### Computed effective electron mass, mean nearest-neighbour distance and band gap of selected crystals of space group Cccm

The table lists the effective electron mass, mean nearest-neighbour distance and band gap of 8 crystals of space group Cccm, calculated with r2SCAN in VASP 6.6.1.

| crystal | electron mass (mₑ) | mean nearest-neighbour distance (Å) | band gap (eV) |
|---|---|---|---|
| BaGa2Te4 | 0.267 | 2.77 | 0.911 |
| SrGa2Te4 | 0.250 | 2.76 | 0.764 |
| Ga2PbTe4 | 0.279 | 2.75 | 0.994 |
| CaGa2Te4 | 0.243 | 2.74 | 0.617 |
| SrIn2Se4 | 0.231 | 2.68 | 2.225 |
| Sc2GeS4 | 0.508 | 2.57 | 1.123 |
| SrGa2Se4 | 0.370 | 2.53 | 2.231 |
| Y2ScInN4 | 0.339 | 2.34 | 1.208 |

BaGa2Te4 has the largest mean nearest-neighbour distance (2.77 Å) and Y2ScInN4 the smallest (2.34 Å). For most crystals in the table, a larger mean nearest-neighbour distance corresponds to a smaller band gap. The trend is broken by BaGa2Te4 and CaGa2Te4. With 2.77 Å, BaGa2Te4 has a larger mean nearest-neighbour distance than CaGa2Te4 with 2.74 Å, but the band gap of BaGa2Te4 (0.911 eV) is larger than that of CaGa2Te4 (0.617 eV). For CaGa2Te4 2.74 Å, SrGa2Te4 2.76 Å, BaGa2Te4 2.77 Å, where only one element changes down its group, the mean nearest-neighbour distance becomes larger at every step.